## Table of electron affinity, minimum direct gap and ionisation energy for films with (110) faces

This section reports calculated values of the electron affinity, minimum direct gap and ionisation energy for 6 films with (110) faces. All calculations were carried out in the unnamed plane-wave code at the HISS+SOC level. The underlying structures are those obtained from an earlier relaxation with HSE06.

| crystal | crystal structure | film | electron affinity (eV) | minimum direct gap (eV) | ionisation energy (eV) |
|---|---|---|---|---|---|
| GaAlSb2(110) | I-42d | 13.0 Å | 3.9 | 1.65 | 5.140 |
| Ba4P2O(110) | Cmce | 13.0 Å | 1.2 | 1.56 | 2.715 |
| Bi2SeO6(110) | Ccce | 5.3 Å | 3.1 | 4.59 | 7.688 |
| CdSiP2(110) | I-42d | 14.0 Å | 4.1 | 2.16 | 6.189 |
| Mg2SbN3(110) | Cmc2_1 | 10.2 Å | 3.6 | 2.99 | 6.601 |
| GaAlAs2(110) | I-42d | 10.0 Å | 4.2 | 2.22 | 5.827 |

Among the entries, Bi2SeO6(110) has the largest minimum direct gap, at 4.59 eV, and Ba4P2O(110) has the smallest minimum direct gap, at 1.56 eV. In general, the ionisation energy is higher where the minimum direct gap is larger. Against this tendency, GaAlAs2(110) has a larger minimum direct gap than CdSiP2(110) (2.22 eV and 2.16 eV) but a lower ionisation energy (5.827 eV and 6.189 eV).